For 14 crystals of space group Fm-3m that contain chlorine I computed the formation energy, band gap and lattice parameter a with LDA. The calculations were carried out in VASP 6.6.1, and the table summarizes the results.

\begin{tabular}{lrrr}
\hline
crystal & formation energy (eV/atom) & band gap (eV) & a (Å) \\
\hline
CaLi6Cl8 & -2.116 & 6.0 & 10.1233 \\
Li6CdCl8 & -1.861 & 4.0 & 10.0606 \\
K2TaCl6 & -1.800 & 0.0 & 9.5002 \\
K2SnCl6 & -1.652 & 2.1 & 9.6532 \\
Rb2TeCl6 & -1.481 & 2.2 & 9.8862 \\
Cs2SnCl6 & -1.744 & 2.3 & 10.0060 \\
K2TiCl6 & -2.001 & 1.9 & 9.4193 \\
K2TeCl6 & -1.434 & 2.1 & 9.7860 \\
CsTlCl3 & -1.476 & 0.4 & 10.8113 \\
K2WCl6 & -1.532 & 0.0 & 9.4099 \\
Tl2TeCl6 & -0.945 & 2.1 & 9.7439 \\
Li6MgCl8 & -2.043 & 6.1 & 9.9662 \\
K2MoCl6 & -1.592 & 0.0 & 9.4455 \\
Li6ZnCl8 & -1.881 & 4.3 & 9.9360 \\
\hline
\end{tabular}

On the whole, the lattice parameter a rises with the band gap: where the band gap is larger, the lattice parameter a is mostly larger too. An exception is Rb2TeCl6: its band gap of 2.2 eV is larger than that of CsTlCl3 (0.4 eV), but its lattice parameter a is smaller, 9.8862 Å compared with 10.8113 Å.

I find a mean lattice parameter a of 9.5357 Å for the 6 crystals that contain potassium, and of 10.0667 Å for the rest. Of the crystals in the table, CsTlCl3 has the largest lattice parameter a, 10.8113 Å, and K2WCl6 has the smallest, 9.4099 Å.